### Computed formation energy, minimum direct gap, density and mean nearest-neighbour distance of crystals of space group P2_1/m

Each row of the table is one of 12 crystals of space group P2_1/m, and the columns give the formation energy, minimum direct gap, density and mean nearest-neighbour distance. All values come from calculations with r2SCAN+D3(BJ), run in the unnamed code.

```
crystal    formation energy (eV/atom)  minimum direct gap (eV)  density (g/cm³)  mean nearest-neighbour distance (Å)
SrAgBiSe3                      −0.991                     1.29              6.6                                 2.85
Y2Si2O7                        −3.542                     6.14              4.1                                 1.72
SiH9C3Cl                       −0.390                     6.47              1.2                                 1.22
SnH9C3Cl                       −0.264                     5.20              2.0                                 1.26
ZnSn2O3                        −1.327                     1.16              5.7                                 2.06
Ga3InSe4                       −0.661                     1.22              5.1                                 2.47
Sc2Si2O7                       −3.420                     5.18              3.5                                 1.69
ThTe3                          −1.153                     0.83              7.1                                 2.97
SiGeSnN4                       −0.398                     2.34              5.1                                 1.80
Lu2Si2O7                       −3.500                     5.86              6.4                                 1.71
PbH9C3Cl                       −0.182                     4.14              2.9                                 1.28
La2Si2O7                       −3.496                     5.53              4.6                                 1.76
```

Looking at the mean nearest-neighbour distance and the minimum direct gap side by side, one tends to fall as the other rises. Not every pair follows the trend. Y2Si2O7, whose mean nearest-neighbour distance is larger than that of SnH9C3Cl (1.72 Å versus 1.26 Å), has a minimum direct gap of 6.14 eV, which is larger than the 5.20 eV found for SnH9C3Cl.

SiH9C3Cl has the largest minimum direct gap in this set, 6.47 eV, while ThTe3 has the smallest, 0.83 eV. The series Sc2Si2O7 5.18 eV, Y2Si2O7 6.14 eV, La2Si2O7 5.53 eV replaces one element by the next heavier member of its group each time. The minimum direct gap does not change in one direction throughout. Averaged over the 6 crystals that contain silicon, the minimum direct gap is 5.25 eV. For the remaining crystals the mean is 2.31 eV.